### Computed values of density and formation energy in crystals of three elements

The workflow computed density and formation energy for 9 crystals of three elements. It used r2SCAN as the method and VASP as the program. The results are collected in the following table. The chemical formula alone gives the mean atomic mass. It is listed for reference, not as a calculated result.

| crystal | structure | mean atomic mass (u) | density (g/cm³) | formation energy (eV/atom) |
|---|---|---|---|---|
| HfTiSe4 | P2_1/m | 90.4 | 6.814 | −1.28 |
| Ti5NbC3 | P31m | 40.9 | 5.086 | −0.72 |
| Zr3HfGa2 | Fmm2 | 98.6 | 8.137 | −0.52 |
| Ti3SbO2 | P-3m1 | 49.6 | 6.367 | −1.71 |
| Ti3SiO8 | P3m1 | 25.0 | 1.857 | −3.16 |
| ZrNbN2 | Imma | 53.0 | 7.745 | −1.57 |
| GeSn2Pb3 | P3m1 | 155.3 | 7.097 | 0.15 |
| Mg2Cu3Si | P6_3/mmc | 44.6 | 5.296 | −0.25 |
| MgGa2O4 | spinel | 32.5 | 5.195 | −2.41 |

- For Zr3HfGa2, the density is 8.137 g/cm³. No other crystal in the table reaches this value. At the other end, Ti3SiO8 has the lowest density, 1.857 g/cm³.
- The mean atomic mass and the density mostly rise together. Where the mean atomic mass is higher, the density is usually higher too.
- The tendency does not hold for every pair. For HfTiSe4, the mean atomic mass is higher than for ZrNbN2 (90.4 u and 53.0 u), but the density is lower (6.814 g/cm³ and 7.745 g/cm³).
- The volume per atom of HfTiSe4 is 22.02 Å³. For ZrNbN2 it is 11.37 Å³. This difference makes HfTiSe4 the less dense crystal, even though its atoms are heavier.